Minimum optical phonon frequency, formation energy, maximum zone-centre phonon frequency without LO shift and mean nearest-neighbour distance across a set of crystals that contain antimony

For this exercise we calculated the minimum optical phonon frequency, formation energy, maximum zone-centre phonon frequency without LO shift and mean nearest-neighbour distance of 10 crystals that contain antimony with PBEsol, using SIESTA 5.4.2, and collected the results in the table.

| crystal | structure | min. optical phonon at Γ (cm⁻¹) | formation energy (eV/atom) | max. phonon at Γ, no LO shift (cm⁻¹) | mean nearest-neighbour distance (Å) |
|---|---|---|---|---|---|
| Li2CuSb | Heusler | 81.7 | -0.273 | 397.76 | 2.708 |
| Al2SbAs | P-4m2 | 73.5 | -0.258 | 359.00 | 2.546 |
| PtSb | NiAs type | 64.7 | -0.329 | 189.33 | 2.760 |
| Ag3Sb | Pmm2 | 64.2 | 0.081 | 166.92 | 2.917 |
| In4Sb3N | P-43m | 38.4 | 0.088 | 393.37 | 2.481 |
| Al3BiSbP | P3m1 | 36.8 | -0.104 | 416.14 | 2.542 |
| GaBSbAs | P3m1 | 33.1 | 0.214 | 706.12 | 2.280 |
| TaZn2SbAs4 | Pmm2 | 16.2 | 0.141 | 270.15 | 2.480 |
| Cd3Sb2 | Pn-3m | -61.9 | 0.277 | 146.74 | 2.883 |
| Cu2SnSb | Cmmm | -62.0 | 0.281 | 161.78 | 2.910 |

The formation energy is highest for Cu2SnSb, at 0.281 eV/atom, and lowest for PtSb, at -0.329 eV/atom. Compare the minimum optical phonon frequency with the formation energy: where the first is higher, the second is usually lower. Compare Li2CuSb with PtSb. Although Li2CuSb has the higher minimum optical phonon frequency of the two (81.7 cm⁻¹ against 64.7 cm⁻¹), its formation energy of -0.273 eV/atom is higher than the -0.329 eV/atom of PtSb. With a minimum optical phonon frequency of 64.7 cm⁻¹ and 64.2 cm⁻¹, PtSb and Ag3Sb are almost alike in this respect. Their formation energy is not: -0.329 eV/atom against 0.081 eV/atom. Look for negative entries in the phonon table. By convention these are imaginary frequencies, and an imaginary frequency tells us that the structure is not stable as given.